The table lists the change in volume per atom and maximum gap near the Fermi level of 8 point defects in crystals that contain zirconium, calculated with PBEsol in VASP.

| crystal | crystal structure | defect | change in volume (%) | max. gap near the Fermi level (eV) |
|---|---|---|---|---|
| Ba2ZrSnO6 | P4/mmm | Sc-doped, cell of 30 atoms | 1.2 | 1.81 |
| Li2ZrMoO6 | R3 | W-doped, cell of 40 atoms | 0.2 | 3.10 |
| Zr3Si3N8 | R3 | 12.5% S | 2.5 | 1.42 |
| Cs2ZrI6 | Fm-3m | 12.5% Ba | -0.5 | 1.59 |
| ZrCoBi | half-Heusler | 25% Fe | 0.8 | 0.25 |
| BaSrZr2O6 | Imm2 | 8.33% Cl | 5.4 | 3.28 |
| ZrHfTiGeO8 | Pm | 6.25% N | 0.8 | 1.05 |
| ZrO2 | P4_2/nmc | 12.5% Ta | -0.7 | 3.83 |

The data give no clear sign that the maximum gap near the Fermi level depends on the change in volume per atom. The mean maximum gap near the Fermi level is 2.61 eV among the 5 crystals that contain oxygen and 1.09 eV among the others.